**Calculated band gap and electronic permittivity for crystals that contain bromine**

Using Quantum ESPRESSO at the PBE+D3(BJ) level, we have calculated the band gap and electronic permittivity of 6 crystals that contain bromine, and the table below sets them side by side. Before these calculations were made, the crystal structures had been relaxed with a different method, PBE. The column for the mean atomic mass requires no calculation, as it is given by the formula of each crystal.

| crystal | band gap (eV) | mean atomic mass (u) | electronic relative permittivity |
|---|---|---|---|
| Na2BrCl (P4/mmm) | 4.5 | 40.3 | 2.66 |
| NaBr (rock salt) | 4.1 | 51.4 | 2.84 |
| NaLiBrCl (R3m) | 4.5 | 36.3 | 2.90 |
| CsBr (CsCl type) | 4.2 | 106.4 | 2.93 |
| CsRbTeBr6 (F-43m) | 2.1 | 91.7 | 3.67 |
| Rb2TeBr6 (Fm-3m) | 2.1 | 86.4 | 3.74 |

Of the crystals in the table, Rb2TeBr6 has the highest electronic permittivity, 3.74, and Na2BrCl the lowest, 2.66. We can see a general tendency here: where the band gap is larger, the electronic permittivity is mostly lower. Looking closely, NaLiBrCl and NaBr do not fit the pattern. The band gap is 4.5 eV for NaLiBrCl and 4.1 eV for NaBr, while the electronic permittivity is 2.90 for NaLiBrCl and 2.84 for NaBr, so the electronic permittivity of NaLiBrCl is higher.